The Young's modulus, elastic constant C11 and minimum optical phonon frequency of 11 crystals of space group R3m, calculated at the PBEsol level with VASP, are listed in the table.

```
crystal     Young's modulus (GPa)  C11 (GPa)  min. optical phonon at Γ (cm⁻¹)
NaAgCl2                       8.1       34.8                            23.74
MgHg3Se2S2                   41.1       79.7                            19.87
SnTe                         75.7       86.7                            30.21
GePbSeS                      61.4       96.6                            38.21
MgPbSeS                      83.5       99.7                            74.26
MgZnS2                       64.3      107.1                            69.37
Ga2SbAs                      86.9      108.8                            46.80
GaTlAsP                      82.5      109.1                            43.60
Al3In2As5                    85.4      115.4                            34.29
Ga5As2P3                    122.0      152.9                            51.76
Y2ScAlN4                    285.1      341.6                           117.04
```

Among the crystals listed, Y2ScAlN4 exhibits the highest elastic constant C11, at 341.6 GPa, while NaAgCl2 exhibits the lowest, at 34.8 GPa. A broad positive correlation between Young's modulus and elastic constant C11 is observed, with a higher Young's modulus mostly going together with a higher elastic constant C11. One counterexample is found in SnTe, whose Young's modulus is higher than that of GePbSeS (75.7 GPa against 61.4 GPa) while its elastic constant C11 is lower (86.7 GPa against 96.6 GPa).